Calculated electron affinity and band gap of films that contain oxygen

We calculated the electron affinity and band gap of 10 films that contain oxygen with r2SCAN in the unnamed plane-wave code, and the table summarizes the results. All structures used here were first relaxed with PBE.

| crystal | crystal structure | film | electron affinity (eV) | band gap (eV) |
|---|---|---|---|---|
| CoAgO2(11-20) | P6_3/mmc | 7.2 Å | 4.56 | 0.169 |
| HfWO4(100) | P-1 | 5.0 Å | 2.94 | 0.604 |
| NaNbO3(10-11) | R-3 | 8.9 Å | 2.52 | 4.224 |
| SrTiO3(100) | I4/mcm | 5.6 Å | 2.24 | 3.469 |
| Sr2ZrHfO6(100) | I4/m | 8.7 Å | 1.97 | 4.133 |
| V2Cd2O7(110) | C2/m | 5.5 Å | 4.65 | 2.938 |
| HgSnCO(11-20) | R3m | 10.9 Å | 4.94 | 0.546 |
| LiNbO3(11-20) | R3c | 7.8 Å | 4.08 | 3.443 |
| KLaHf2O6(100) | Imm2 | 11.7 Å | 1.95 | 4.212 |
| TiWO5(100) | Pmn2_1 | 5.7 Å | 5.22 | 2.201 |

The band gap and the electron affinity tend to move in opposite directions here: a larger band gap usually comes with a smaller electron affinity. TiWO5(100) and CoAgO2(11-20) go against this trend. TiWO5(100) has the larger band gap of the two (2.201 eV against 0.169 eV), yet its electron affinity (5.22 eV) is larger than that of CoAgO2(11-20) (4.56 eV). SrTiO3(100) and LiNbO3(11-20) have nearly the same band gap (3.469 eV and 3.443 eV) but clearly different electron affinities: 2.24 eV and 4.08 eV.